## Table of outward shift of the neighbours, maximum shift of a host atom and defect formation energy for point defects in crystals that contain bromine

The values in this table are outward shift of the neighbours, maximum shift of a host atom and defect formation energy for 16 point defects in crystals that contain bromine, calculated in UPET at the PET-OMat-S level.

| crystal | crystal structure | defect | mean outward shift of neighbours (Å) | max. shift of a host atom (Å) | defect formation energy (eV) |
|---|---|---|---|---|---|
| CaMgAsBr | Pmm2 | Mg vacancy, cell of 31 atoms | 0.292 | 0.297 | 2.62 |
| TlBr | rock salt | Tl vacancy, cell of 31 atoms | 0.102 | 0.102 | -0.42 |
| Li4BrCl3 | Cmmm | Li vacancy (next to 1 Br and 5 Cl), cell of 31 atoms | 0.074 | 0.240 | 3.44 |
| Cs4PBr | R-3m | Br vacancy, cell of 23 atoms | 0.084 | 0.116 | 3.86 |
| La2I3Br3 | P-6 | La vacancy (next to 3 Br and 6 I), cell of 23 atoms | 0.153 | 1.547 | 8.36 |
| K5Br2Cl3 | C2/m | Br vacancy, cell of 29 atoms | 0.038 | 0.074 | 4.03 |
| RbTl5BrCl5 | Pmmm | Cl vacancy (site 1 of 3), cell of 23 atoms | 0.142 | 0.214 | 3.26 |
| KInBr2 | P-3m1 | In-on-K antisite, cell of 36 atoms | 0.001 | 0.032 | 2.11 |
| CuAgBr2 | P-4m2 | Ag-on-Cu antisite, cell of 32 atoms | 0.225 | 0.225 | -0.22 |
| LiCrAsBr | P3m1 | As vacancy, cell of 35 atoms | 0.179 | 0.265 | 2.05 |
| TaAsBr | – | Ta vacancy, sheet, cell of 35 atoms | -0.017 | 0.183 | 1.37 |
| Cs2InAgBr6 | Fm-3m | In vacancy, cell of 39 atoms | 0.317 | 0.317 | 3.60 |
| Na5BrCl4 | R-3m | Cl vacancy (site 1 of 2), cell of 29 atoms | 0.071 | 0.081 | 4.41 |
| LiBr | rock salt | Br vacancy, cell of 53 atoms | 0.275 | 0.275 | 3.10 |
| Cs2IBr | I4/mmm | I-on-Br antisite, −0.8% biaxial strain in the (001) plane, cell of 32 atoms | 0.057 | 0.057 | 0.52 |
| Bi4BrCl3O4 | Amm2 | Bi vacancy (site 2 of 3), cell of 23 atoms | 0.201 | 0.321 | 6.86 |

On the whole, the outward shift of the neighbours rises along with the maximum shift of a host atom: where the maximum shift of a host atom is larger, the outward shift of the neighbours is usually larger too. An example that does not fit is the La vacancy in La2I3Br3 against the Br vacancy in LiBr: 1.547 Å against 0.275 Å in maximum shift of a host atom, but 0.153 Å against 0.275 Å in outward shift of the neighbours, so the outward shift of the neighbours of the La vacancy in La2I3Br3 is smaller.